Using VASP at the PBEsol level, we obtain the maximum gap near the Fermi level and defect formation energy for 15 cadmium interstitials. The table below summarizes them.

| crystal | crystal structure | defect | max. gap near the Fermi level (eV) | defect formation energy (eV) |
|---|---|---|---|---|
| CdHgTeS | R3m | Cd interstitial, cell of 29 atoms | 0.3 | 0.59 |
| Cd2HgTe3 | I-4m2 | Cd interstitial, cell of 31 atoms | 0.5 | 0.67 |
| CdHg3Se4 | P-42m | Cd interstitial, −0.5% biaxial strain in the (001) plane, cell of 33 atoms | 0.3 | 0.89 |
| Cd5HgSe3S3 | P3m1 | Cd interstitial, cell of 37 atoms | 0.5 | 0.93 |
| ZnCd3Te4 | P-43m | Cd interstitial, cell of 33 atoms | 0.5 | 1.67 |
| CdSe | Cmc2_1 | Cd interstitial, −0.8% biaxial strain in the (11-20) plane, cell of 33 atoms | 0.3 | 1.75 |
| Cd2SeS | P3m1 | Cd interstitial, cell of 37 atoms | 0.3 | 1.78 |
| CdHClO | P6_3mc | Cd interstitial, cell of 33 atoms | 1.1 | 2.28 |
| CdTe | zinc blende | Cd interstitial, cell of 33 atoms | 0.2 | 2.50 |
| Zn3Cd2S5 | R3m | Cd interstitial, cell of 31 atoms | 0.8 | 2.86 |
| RbCdF3 | cubic perovskite | Cd interstitial, cell of 41 atoms | 1.9 | 2.90 |
| Al2CdSe4 | I-4 | Cd interstitial, cell of 36 atoms | 1.9 | 2.91 |
| CaCdF4 | R-3m | Cd interstitial, cell of 25 atoms | 2.8 | 3.22 |
| Al2CdS4 | spinel | Cd interstitial, cell of 29 atoms | 1.3 | 3.30 |
| Mg4ZnCdO6 | Cm | Cd interstitial, cell of 37 atoms | 1.0 | 3.96 |

- The defect formation energy and the maximum gap near the Fermi level largely move together: where the defect formation energy is higher, the maximum gap near the Fermi level is usually larger too.
- One exception concerns the Cd interstitial in CdTe and the Cd interstitial in Cd2HgTe3: the Cd interstitial in CdTe has the higher defect formation energy, 2.50 eV compared with 0.67 eV, but its maximum gap near the Fermi level, 0.2 eV, is smaller than the 0.5 eV of the Cd interstitial in Cd2HgTe3.
- A mean maximum gap near the Fermi level of 0.4 eV characterizes the 4 crystals that contain tellurium, compared with 1.1 eV for the others.

Each defect is neutral, and its energy counts atoms as exchanged with the pure elements.